# Density of states near the Fermi level, maximum shift of a host atom and outward shift of the neighbours in germanium vacancies

Using VASP and PBEsol, I worked out the density of states near the Fermi level, maximum shift of a host atom and outward shift of the neighbours of 18 germanium vacancies. The results are gathered in the table.

```
crystal,crystal structure,defect,DOS within 0.4 eV of the Fermi level (states/eV per atom),max. shift of a host atom (Å),mean outward shift of neighbours (Å)
SiGe3Sn2,P3m1,"Ge vacancy (next to 1 Ge and 3 Si), cell of 23 atoms",0.27,2.139,-0.6
Si2GeC,P3m1,"Ge vacancy (site 2 of 2), cell of 31 atoms",0.16,1.771,-0.6
Si3Ge2C,P3m1,"Ge vacancy (site 2 of 2), cell of 23 atoms",0.25,0.501,-0.5
Si5Ge6C,P3m1,"Ge vacancy (site 2 of 6), cell of 35 atoms",0.20,0.500,-0.4
GeSn,P-3m1,"Ge vacancy (next to 1 Ge and 3 Sn), cell of 31 atoms",0.23,0.785,-0.4
Ge7Sn3,R3m,"Ge vacancy (site 2 of 7), cell of 29 atoms",0.25,0.471,-0.4
Si4GeC3,P-4m2,"Ge vacancy, cell of 31 atoms",0.15,0.345,-0.3
Ti2SiGe,P-6m2,"Ge vacancy, cell of 35 atoms",0.68,0.194,-0.1
BaIn2SiGe,I4mm,"Ge vacancy, cell of 24 atoms",0.42,0.184,-0.1
Cr6CdGe,Pm-3,"Ge vacancy, cell of 31 atoms",0.78,0.102,-0.1
Pt2Ge,P-62m,"Ge vacancy (site 1 of 2), cell of 26 atoms",0.41,0.608,-0.1
NiPdGe,P4/nmm,"Ge vacancy, cell of 23 atoms",0.41,0.063,-0.1
WSiGe,P4/nmm,"Ge vacancy, cell of 23 atoms",0.36,0.178,-0.1
Hf2Ge,I4/mcm,"Ge vacancy, cell of 23 atoms",0.54,0.049,0.0
Ti5Ge3,P6_3/mcm,"Ge vacancy, cell of 31 atoms",0.87,0.166,0.0
Ti4AlGeC2,P-6m2,"Ge vacancy, cell of 31 atoms",0.48,0.067,0.0
Cr2GeC,P6_3/mmc,"Ge vacancy, cell of 31 atoms",0.95,0.059,0.0
Si3Ge3C2,R3m,"Ge vacancy (next to 1 C), cell of 31 atoms",0.17,0.559,0.1
```

The Ge vacancy in Cr2GeC has the highest density of states near the Fermi level here (0.95 states/eV per atom), while the Ge vacancy in Si4GeC3 sits at the other end with 0.15 states/eV per atom. I see a general tendency for the density of states near the Fermi level to be lower when the maximum shift of a host atom is larger. It is a tendency, not a law. The Ge vacancy in SiGe3Sn2 and the Ge vacancy in Si4GeC3 break the pattern. With 2.139 Å, the Ge vacancy in SiGe3Sn2 has the larger maximum shift of a host atom (against 0.345 Å for the Ge vacancy in Si4GeC3), while its density of states near the Fermi level of 0.27 states/eV per atom is higher than the 0.15 states/eV per atom of the Ge vacancy in Si4GeC3. The 3 crystals that contain titanium average 0.68 states/eV per atom in density of states near the Fermi level. The remaining ones average 0.37 states/eV per atom.